Computed lattice parameter a and formation energy of crystals of space group P-3m1 that contain nitrogen

Calculations with HSE06 in the unnamed plane-wave code gave lattice parameter a and formation energy for 8 crystals of space group P-3m1 that contain nitrogen. The table collects the results.

| crystal | a (Å) | formation energy (eV/atom) |
|---|---|---|
| CdHgC2N4 | 3.6218 | 0.31 |
| Hf2CN4 | 3.5208 | -1.17 |
| MgZn2N2 | 3.3209 | -0.20 |
| Ti3NO2 | 2.9237 | -2.21 |
| TaMo3N4 | 2.8391 | -0.52 |
| TiMo3N4 | 2.8262 | -0.69 |
| WMo3N4 | 2.8232 | -0.31 |
| VMo3N4 | 2.8079 | -0.58 |

At 0.31 eV/atom, CdHgC2N4 has the highest formation energy in the table. At the other end stands Ti3NO2, with -2.21 eV/atom. Across this table, knowing the lattice parameter a of a crystal says little about its formation energy.